Films that contain scandium and their calculated surface energy and mean nearest-neighbour distance

For 6 films that contain scandium, the surface energy and mean nearest-neighbour distance given below were calculated at the MACE-MPA-0 level using MACE.

| crystal | crystal structure | film | surface energy (J/m²) | mean nearest-neighbour distance (Å) |
|---|---|---|---|---|
| YScAlN3(11-20) | P3m1 | 6.3 Å | 1.556 | 2.00 |
| ScRh(110) | CsCl type | 11.3 Å | 1.514 | 2.75 |
| ScCuTe2(11-20) | P3m1 | 8.5 Å | 0.387 | 2.64 |
| ScCuP2(100) | P4/nmm | 7.2 Å | 1.200 | 2.38 |
| ScTaO4(001) | P2/c | 5.1 Å | 1.083 | 1.92 |
| ScVGe4(110) | F222 | 8.8 Å | 1.137 | 2.61 |

Of all entries, the mean nearest-neighbour distance is largest for ScRh(110), at 2.75 Å, and smallest for ScTaO4(001), at 1.92 Å. No clear relation between mean nearest-neighbour distance and surface energy is evident in this table. ScCuTe2(11-20) and ScVGe4(110) have nearly the same mean nearest-neighbour distance (2.64 Å and 2.61 Å) but clearly different values of surface energy (0.387 J/m² and 1.137 J/m²).